# Calculated volume per atom and density of elemental crystals

Calculations with PBE, carried out in VASP, provide the volume per atom and density of the 12 elemental crystals listed below.

| crystal | volume per atom (Å³) | density (g/cm³) |
|---|---|---|
| Re (P4/mmm) | 17.1 | 18.1 |
| Pt (Fmm2) | 19.2 | 16.8 |
| Ce (fcc) | 26.2 | 8.9 |
| Mn (P4/nmm) | 10.7 | 8.5 |
| Ge (P-6m2) | 23.9 | 5.1 |
| Ba (P4/mmm) | 61.1 | 3.7 |
| P (P6_522) | 16.7 | 3.1 |
| B (P3_221) | 7.9 | 2.3 |
| B (P3_112) | 8.6 | 2.1 |
| Al (P6_422) | 22.7 | 2.0 |
| Rb (P-1) | 94.0 | 1.5 |
| H (Cmcm) | 15.1 | 0.1 |

The values of density do not follow those of volume per atom in any recognizable pattern here. Dividing the mean atomic mass by the volume per atom gives the density. When these are in u and Å³ respectively, multiplication by 1.6605 gives g/cm³. The largest volume per atom in the table belongs to Rb (94.0 Å³). The smallest belongs to B (P3_221) (7.9 Å³).